**Crystals that contain gallium: mean nearest-neighbour distance and formation energy**

We look at 15 crystals that contain gallium. The table gives their mean nearest-neighbour distance and formation energy. The values were calculated in MACE with MACE-MPA-0. The mean atomic mass is not a calculated result. It follows from the formula.

| crystal | structure | mean nearest-neighbour distance (Å) | mean atomic mass (u) | formation energy (eV/atom) |
|---|---|---|---|---|
| GaIn2SbAs2 | I-4m2 | 2.6447 | 95 | -0.199 |
| AlGa2Sb3 | Imm2 | 2.6817 | 89 | -0.168 |
| GaInSe2 | I222 | 2.7092 | 86 | -0.446 |
| Ga4Ni3Pt | R3 | 2.4480 | 81 | -0.474 |
| TiGa3 | P4/mmm | 2.8169 | 64 | -0.172 |
| TiGa | P4/mmm | 2.8111 | 59 | -0.482 |
| Ga3AsP2 | Cc | 2.3971 | 58 | -0.411 |
| GaInS3 | I4/mcm | 2.4814 | 56 | -0.143 |
| GaBSbN | P3m1 | 1.8525 | 54 | 0.062 |
| Al2GaAs2P | I-4m2 | 2.4335 | 51 | -0.480 |
| AlGaAsP | Pm | 2.4046 | 51 | -0.474 |
| GaAlP2 | P-4m2 | 2.3813 | 40 | -0.530 |
| YAl2GaO6 | R3 | 1.9483 | 31 | -2.911 |
| ScAl2GaO6 | I-42m | 1.9092 | 26 | -2.683 |
| LiGaSiO4 | C2/m | 1.7485 | 24 | -2.394 |

TiGa3 has the largest mean nearest-neighbour distance in the table, 2.8169 Å. The smallest mean nearest-neighbour distance belongs to LiGaSiO4, with 1.7485 Å. The mean nearest-neighbour distance and the mean atomic mass mostly rise together. A crystal with a larger mean nearest-neighbour distance usually has a higher mean atomic mass.

Compare TiGa3 and GaIn2SbAs2. The mean nearest-neighbour distance is larger for TiGa3, 2.8169 Å against 2.6447 Å. Still, the mean atomic mass of TiGa3 is lower, 64 u against 95 u. The tendency fails for GaAlP2 and GaBSbN too. For GaAlP2, the mean nearest-neighbour distance is 2.3813 Å. For GaBSbN, it is 1.8525 Å. So GaAlP2 has the larger mean nearest-neighbour distance. But the mean atomic mass of GaAlP2 is 40 u, and that of GaBSbN is 54 u. The mean atomic mass of GaAlP2 is therefore lower. A similar mean nearest-neighbour distance does not mean a similar mean atomic mass. Ga4Ni3Pt and Al2GaAs2P show this. Their mean nearest-neighbour distance values are 2.4480 Å and 2.4335 Å. Their mean atomic mass values are 81 u and 51 u.